## A comparison of product of resistivity and mean free path and shear modulus across crystals that contain carbon

This section turns to 9 crystals that contain carbon, whose product of resistivity and mean free path and shear modulus were computed with PBEsol as implemented in the unnamed plane-wave code and are listed in the table that follows.

| crystal | structure | resistivity × mean free path (×10⁻¹⁶ Ω m²) | shear modulus (GPa) |
|---|---|---|---|
| HfTi2C3 | Immm | 26.335 | 182.35 |
| TaC | rock salt | 6.963 | 227.88 |
| Ta2WCN2 | P-6m2 | 25.996 | 216.75 |
| TiAlCN | R3m | 64.815 | 165.57 |
| Zr2NbCN2 | P-3m1 | 10.430 | 174.23 |
| TiTaCN | Pmm2 | 9.125 | 134.59 |
| RuC2 | Pmmn | 9.905 | 86.86 |
| TaW2C3 | P-6m2 | 13.817 | 237.70 |
| TaAlCN | P3m1 | 18.340 | 79.89 |

Of all the crystals listed, TaW2C3 shows the highest shear modulus (237.70 GPa), while the lowest shear modulus belongs to TaAlCN (79.89 GPa). In this table, the shear modulus and the product of resistivity and mean free path do not appear to be related in any clear way.